For 9 crystals that contain manganese, the net spin moment per atom, band gap on the k-point mesh and formation energy were computed with VASP using PBE+U. The values are collected in the table below. A gap below 0.1 eV counts as zero.

```
crystal                 net moment per atom (μB)  gap on the k-point mesh (eV)  formation energy (eV/atom)
MnCd2B2O6 (P-1)                            0.000                           1.5                       -2.21
MnZn2FeF10 (P2_1/c)                        0.000                           2.3                       -2.64
Mn2S3O8 (C2/c)                             0.000                           2.4                       -1.77
MnCoAg2O3 (P2_12_12_1)                     0.286                           0.7                       -0.98
Ba2MnIn2O6 (I4/mmm)                        0.395                           0.0                       -2.23
Sr4La2Mn6O13 (Fmmm)                        0.400                           0.0                       -2.61
LiMn2SbO6 (P4mm)                           0.604                           0.0                       -1.72
RbK2Mn2O4 (Cmcm)                           0.778                           0.1                       -1.72
Gd3MnFeC6 (P6_3/m)                         1.751                           0.0                       -0.22
```

Crystals with a larger band gap on the k-point mesh tend to have a smaller net spin moment per atom. Counter to this trend, the band gap on the k-point mesh of RbK2Mn2O4 (0.1 eV) is larger than that of Ba2MnIn2O6 (0.0 eV), and yet the net spin moment per atom of RbK2Mn2O4 (0.778 μB) is larger than that of Ba2MnIn2O6 (0.395 μB).